For 6 crystals that contain calcium I calculated density, mean nearest-neighbour distance and formation energy with PET-OMat-S. The runs were done in UPET, and the results are in the table. The average atomic mass column is taken from the chemical formula, not computed.

```
crystal,density (g/cm³),mean atomic mass (u),mean nearest-neighbour distance (Å),formation energy (eV/atom)
CaCuBi (half-Heusler),6.89,104,2.90,-0.462
CaY2Te4 (P2/m),4.93,104,3.08,-1.497
CaCoPdSb2 (I-4m2),6.77,90,2.76,-0.439
CsCaBr3 (cubic perovskite),3.56,83,3.12,-2.124
CaZrMn4Si4 (C2/m),5.08,46,2.46,-0.527
CaMg9Co2 (P6/mmm),2.32,31,2.74,0.073
```

Mean nearest-neighbour distance and formation energy run against each other here: a larger mean nearest-neighbour distance mostly comes with a lower formation energy. CaCoPdSb2 and CaZrMn4Si4 do not fit the tendency. The mean nearest-neighbour distance of CaCoPdSb2 is larger (2.76 Å against 2.46 Å), while its formation energy is higher (-0.439 eV/atom against -0.527 eV/atom). The formation energy of CaMg9Co2 is the highest in the set (0.073 eV/atom), and that of CsCaBr3 is the lowest (-2.124 eV/atom).